I computed the change in volume per atom and distance to the site's neighbours for 7 point defects in crystals that contain aluminium with PET-OMat-S, using UPET 0.3.1, and collect the results in the following table.

```json
[
  {"crystal": "AlAsN2O", "crystal structure": "Cc", "defect": "Hg-doped, cell of 30 atoms", "change in volume (%)": 3.49, "mean distance to neighbours (Å)": 2.242},
  {"crystal": "Al2Ga3As2P3", "crystal structure": "Cm", "defect": "Ge-doped, cell of 30 atoms", "change in volume (%)": 0.22, "mean distance to neighbours (Å)": 2.418},
  {"crystal": "Al5GaAs6", "crystal structure": "P3m1", "defect": "In-doped, cell of 48 atoms", "change in volume (%)": 0.91, "mean distance to neighbours (Å)": 2.614},
  {"crystal": "BaTaAlPbO6", "crystal structure": "F-43m", "defect": "Cl-doped, cell of 30 atoms", "change in volume (%)": 8.47, "mean distance to neighbours (Å)": 2.627},
  {"crystal": "Mg2AlAgTe4", "crystal structure": "I-42m", "defect": "Ti-doped, cell of 40 atoms", "change in volume (%)": 0.38, "mean distance to neighbours (Å)": 2.689},
  {"crystal": "AlIn2Sb3", "crystal structure": "P3m1", "defect": "Ga-doped, cell of 24 atoms", "change in volume (%)": 0.08, "mean distance to neighbours (Å)": 2.757},
  {"crystal": "Al2CuIr", "crystal structure": "Cmme", "defect": "Pb-doped, cell of 32 atoms", "change in volume (%)": 2.89, "mean distance to neighbours (Å)": 2.826}
]
```

I find the largest change in volume per atom for Cl-doped BaTaAlPbO6 (8.47 %) and the smallest for Ga-doped AlIn2Sb3 (0.08 %). No clear tendency links the distance to the site's neighbours to the change in volume per atom among these crystals.